Using GPAW 26.7.0 with PBE, we computed the densities of states near the Fermi level of 9 crystals of space group P4mm. The table gives the values. All calculations started from structures that had been relaxed with LDA. We did not compute the mean atomic mass. It was obtained from the chemical formula.

| crystal | mean atomic mass (u) | DOS within 0.2 eV of the Fermi level (states/eV per atom) |
|---|---|---|
| Ta3Ag3Sn2 | 138.0 | 0.537 |
| Zr3Ag3Sn2 | 104.3 | 0.406 |
| Mn2Al2SnPb | 81.6 | 0.636 |
| Hf3Ag3Sn2 | 137.1 | 0.314 |
| TaNbW2CN3 | 86.9 | 0.362 |
| ZrRu2MoN2 | 69.6 | 0.783 |
| Hf2TaNbCN3 | 85.6 | 0.348 |
| Ti2InAg | 79.6 | 0.983 |
| Mn2Al2GePb | 73.9 | 0.609 |

Of the crystals in the table, Ti2InAg had the highest density of states near the Fermi level (0.983 states/eV per atom) and Hf3Ag3Sn2 the lowest density of states near the Fermi level (0.314 states/eV per atom). Crystals with a higher mean atomic mass mostly had a lower density of states near the Fermi level, though not in every case.

The trend did not hold for Ta3Ag3Sn2 and Hf2TaNbCN3: Ta3Ag3Sn2 had the higher mean atomic mass (138.0 u, against 85.6 u for Hf2TaNbCN3), but its density of states near the Fermi level, 0.537 states/eV per atom, was higher than that of Hf2TaNbCN3, 0.348 states/eV per atom. The 3 crystals that contain tantalum had a mean density of states near the Fermi level of 0.416 states/eV per atom, the others one of 0.622 states/eV per atom.